For 14 point defects in crystals that contain iridium, the defect formation energy, density of states near the Fermi level and outward shift of the neighbours given here were obtained from calculations with r2SCAN, performed in VASP.

```
crystal      crystal structure                                                                  defect  defect formation energy (eV)  DOS within 0.4 eV of the Fermi level (states/eV per atom)  mean outward shift of neighbours (Å)
Ti3Ir                    Pm-3n                                     Ir-on-Ti antisite, cell of 32 atoms                        −2.445                                                      1.114                                 −0.02
Ir3RuO8                   Immm                       Ru-on-Ir antisite (site 2 of 2), cell of 24 atoms                        −0.880                                                      0.467                                 −0.01
SrIr2              cubic Laves                                            Ir vacancy, cell of 23 atoms                         0.625                                                      0.842                                  0.09
TiIr2WO8                  Cmm2                              Ir vacancy (site 2 of 2), cell of 23 atoms                         0.806                                                      0.382                                  0.07
IrO2                    rutile                                            Ir vacancy, cell of 23 atoms                         1.110                                                      0.530                                  0.10
Ti3IrSi4                    Pm                              Si vacancy (site 2 of 4), cell of 31 atoms                         1.145                                                      0.529                                 −0.01
Ag3Ir3W4Mo2                 Pm  Ag-on-Ir antisite (next to 2 Ag, 2 Ir, 4 Mo and 4 W), cell of 24 atoms                         2.021                                                      0.615                                  0.03
Nb3Ir                    Pm-3n                                     Ir-on-Nb antisite, cell of 32 atoms                         2.022                                                      0.710                                 −0.01
Ir3W                  P6_3/mmc                                            Ir vacancy, cell of 23 atoms                         2.453                                                      0.538                                 −0.03
IrRu5                      R32                    Ru vacancy (next to 3 Ir and 9 Ru), cell of 23 atoms                         2.647                                                      0.901                                 −0.02
VIr3                    I4/mmm                              Ir vacancy (site 1 of 2), cell of 31 atoms                         3.035                                                      0.807                                 −0.03
PtIrMo6                   Pm-3                                            Ir vacancy, cell of 31 atoms                         3.168                                                      0.960                                 −0.07
IrRe3                   I4/mmm                                            Ir vacancy, cell of 31 atoms                         3.210                                                      0.735                                 −0.05
LaIrSi3                   I4mm                                     Ir-on-La antisite, cell of 25 atoms                         4.430                                                      0.292                                 −0.03
```

A larger outward shift of the neighbours is, for the most part, accompanied by a lower defect formation energy. The Ag-on-Ir antisite in Ag3Ir3W4Mo2 and the Ir-on-Ti antisite in Ti3Ir do not follow the tendency. The outward shift of the neighbours is 0.03 Å for the Ag-on-Ir antisite in Ag3Ir3W4Mo2 and −0.02 Å for the Ir-on-Ti antisite in Ti3Ir, so larger for the Ag-on-Ir antisite in Ag3Ir3W4Mo2, while the defect formation energy of the Ag-on-Ir antisite in Ag3Ir3W4Mo2 (2.021 eV) is higher than that of the Ir-on-Ti antisite in Ti3Ir (−2.445 eV). A comparison of averages gives a mean outward shift of the neighbours of 0.05 Å for the 3 crystals that contain oxygen, against −0.01 Å for all other entries. The largest outward shift of the neighbours in the table belongs to the Ir vacancy in IrO2, with 0.10 Å. The smallest outward shift of the neighbours is that of the Ir vacancy in PtIrMo6, with −0.07 Å.

The defect energies apply to neutral defects and are referenced to atoms exchanged with the pure elements.